**Density, lattice parameter a and formation energy of crystals of space group P-4m2 that contain tin**

We report here the density, lattice parameter a and formation energy of 12 crystals of space group P-4m2 that contain tin, as calculated at the r2SCAN level in GPAW. The mean atomic mass given in the table is derived from the composition alone and is not a result of the calculations.

```
crystal      density (g/cm³)  mean atomic mass (u)  a (Å)  formation energy (eV/atom)
Ca3Hf3Sn2C2              7.3                  91.7  4.702                       −0.42
CdSnSe2                  4.9                  97.3  4.465                       −0.39
SiGeSn2                  5.0                  84.5  4.290                        0.09
ZnSnSe2                  4.8                  85.5  4.181                       −0.40
Ge3Sn                    5.4                  84.1  4.168                        0.05
SiGe2Sn                  4.9                  73.0  4.114                        0.07
Si2GeSn                  4.2                  61.9  4.086                        0.12
Si3Sn                    3.6                  50.7  4.035                        0.12
GeSn2C                   6.1                  80.5  3.925                        0.62
GeSn4C3                  6.5                  72.9  3.743                        0.70
BeSnS2                   3.7                  48.0  3.669                       −0.49
HfSnC2                   8.3                  80.3  3.579                        0.17
```

Broadly speaking, the lattice parameter a follows the mean atomic mass: where one is higher, the other is usually larger. This tendency is not without exceptions. HfSnC2 has a higher mean atomic mass than Si3Sn (80.3 u against 50.7 u), yet its lattice parameter a is smaller (3.579 Å against 4.035 Å). Ca3Hf3Sn2C2 shows the largest lattice parameter a (4.702 Å) and HfSnC2 the smallest (3.579 Å).